### Calculated band gap, effective hole mass and mean nearest-neighbour distance of crystals that contain selenium

For 8 crystals that contain selenium, the band gap, effective hole mass and mean nearest-neighbour distance were calculated with PBE+D3(BJ). The program used was the unnamed code. The table below shows the results.

| crystal | band gap (eV) | hole mass (mₑ) | mean nearest-neighbour distance (Å) |
|---|---|---|---|
| WSe3 (P4/ncc) | 0.3 | 0.58 | 2.355 |
| Mo4Se3S5 (P3m1) | 0.5 | 0.95 | 2.443 |
| As2SeSCl2 (P2_1/m) | 1.3 | 1.12 | 2.481 |
| WMoSe4 (Pmma) | 0.8 | 0.90 | 2.529 |
| W3MoSe8 (Pmm2) | 0.8 | 0.87 | 2.532 |
| Lu2SeS2 (P-3m1) | 1.5 | 1.19 | 2.550 |
| Y2SeS2 (P-3m1) | 1.5 | 1.36 | 2.604 |
| Hf2Se3S (C2/m) | 0.4 | 0.31 | 2.611 |

Y2SeS2 has the largest effective hole mass, 1.36 mₑ. Hf2Se3S has the smallest, 0.31 mₑ. When the crystals are compared by effective hole mass, those with a larger effective hole mass mostly also have a larger band gap. The tendency does not hold for Mo4Se3S5 and W3MoSe8. For Mo4Se3S5, the effective hole mass is 0.95 mₑ and the band gap is 0.5 eV. For W3MoSe8, they are 0.87 mₑ and 0.8 eV. So Mo4Se3S5 has the larger effective hole mass but the smaller band gap.